# Phonon-limited electron mobility at 300 K, shear modulus and bulk modulus of crystals that contain aluminium: calculated values

I ran r2SCAN calculations in VASP for 7 crystals that contain aluminium, and the table gives their phonon-limited electron mobility at 300 K, shear modulus and bulk modulus. Mobilities combine HSE06 bands (VASP) with GGA electron–phonon couplings (Quantum ESPRESSO).

| crystal | electron mobility at 300 K (cm²/(V s)) | shear modulus (GPa) | bulk modulus (GPa) |
|---|---|---|---|
| AlAs (P4_2/mnm) | 642.6 | 23.2 | 69.8 |
| AlAs (zinc blende) | 479.3 | 45.2 | 76.6 |
| Al2AsP (R3m) | 482.1 | 48.4 | 83.4 |
| AlIn2AsP2 (I-4m2) | 2558.9 | 36.6 | 72.1 |
| Al2GaP3 (P3m1) | 436.2 | 53.9 | 89.9 |
| AlP (zinc blende) | 551.3 | 52.0 | 90.9 |
| AlGa2P3 (P3m1) | 324.8 | 55.7 | 89.2 |

Crystals with a higher shear modulus mostly have a lower phonon-limited electron mobility at 300 K. AlP does not follow this: its shear modulus is higher than that of AlAs (zinc blende) (52.0 GPa against 45.2 GPa), yet its phonon-limited electron mobility at 300 K is higher (551.3 cm²/(V s) against 479.3 cm²/(V s)). In this set, AlIn2AsP2 has the highest phonon-limited electron mobility at 300 K and AlGa2P3 the lowest phonon-limited electron mobility at 300 K, with values of 2558.9 cm²/(V s) and 324.8 cm²/(V s).